## Computed mean nearest-neighbour distance, band gap and electron affinity for films with (001) faces that contain nitrogen

Here you'll find 14 films with (001) faces that contain nitrogen. For each, the mean nearest-neighbour distance, band gap and electron affinity were calculated with PBE in VASP 6.6.1.

| crystal | crystal structure | film | mean nearest-neighbour distance (Å) | band gap (eV) | electron affinity (eV) |
|---|---|---|---|---|---|
| GaN(001) | rock salt | 8.5 Å | 2.1091 | 0.2 | 4.4 |
| Nb3N5(001) | Cmcm | 15.5 Å | 1.9681 | 0.9 | 3.8 |
| Si2GeN4(001) | P2_1/m | 13.6 Å | 1.7347 | 1.6 | 4.3 |
| YSc4N5(001) | I4/m | 4.6 Å | 2.1512 | 0.6 | 2.6 |
| LuN(001) | rock salt | 14.3 Å | 2.3197 | 0.2 | 3.1 |
| Ta3N5(001) | Cmcm | 20.7 Å | 1.9849 | 1.2 | 3.6 |
| TaNO(001) | P2_1/c | 5.2 Å | 1.9286 | 1.8 | 4.6 |
| YN(001) | rock salt | 9.8 Å | 2.3511 | 0.3 | 2.9 |
| ScN(001) | rock salt | 6.8 Å | 2.2035 | 0.2 | 3.3 |
| Sc2AlN3(001) | – | 13 Å, Sc at the surface | 2.0752 | 0.1 | 2.9 |
| AlN(001) | rock salt | 8.1 Å | 2.0215 | 3.3 | 1.6 |
| ScAlGaN3(001) | – | 13 Å, Ga at the surface | 2.0275 | 0.4 | 4.4 |
| BaSiN2(001) | Cmce | 3.8 Å | 1.8964 | 1.3 | 1.5 |
| YScAlN3(001) | – | 13 Å, Y at the surface | 2.1049 | 0.2 | 1.7 |

TaNO(001) comes out on top for electron affinity with 4.6 eV, while BaSiN2(001) sits at the bottom with 1.5 eV. In this table, the electron affinity and the mean nearest-neighbour distance don't seem to be related in any clear way. For the 3 crystals that contain yttrium, the mean electron affinity comes to 2.4 eV. The remaining crystals average 3.4 eV.